### Calculated densities of states near the Fermi level for crystals of space group Pmn2_1 that contain silicon

For 9 crystals of space group Pmn2_1 that contain silicon, the densities of states near the Fermi level given here come from LDA calculations run in FLEUR MaX-R8.1. All crystal structures are those relaxed with PBEsol before the present runs. Values of mean atomic mass come from the chemical formula rather than from the calculations.

```
crystal   DOS within 0.2 eV of the Fermi level (states/eV per atom)  mean atomic mass (u)
PtIrSiGe                                                      0.144                   122
Pt2SiGe                                                       0.231                   123
Pd2SiGe                                                       0.252                    78
NiPtSiGe                                                      0.266                    89
ZrNiSi2                                                       0.304                    52
CoCuSi2                                                       0.356                    45
ZnCuSi2                                                       0.373                    46
TiPtSi2                                                       0.431                    75
Ru2SiGe                                                       0.706                    76
```

The density of states near the Fermi level ranges from 0.144 states/eV per atom for PtIrSiGe to 0.706 states/eV per atom for Ru2SiGe. A higher density of states near the Fermi level generally goes with a lower mean atomic mass across these crystals. Ru2SiGe and CoCuSi2 go against this tendency: Ru2SiGe has the higher density of states near the Fermi level (0.706 states/eV per atom against 0.356 states/eV per atom), yet its mean atomic mass is higher (76 u against 45 u).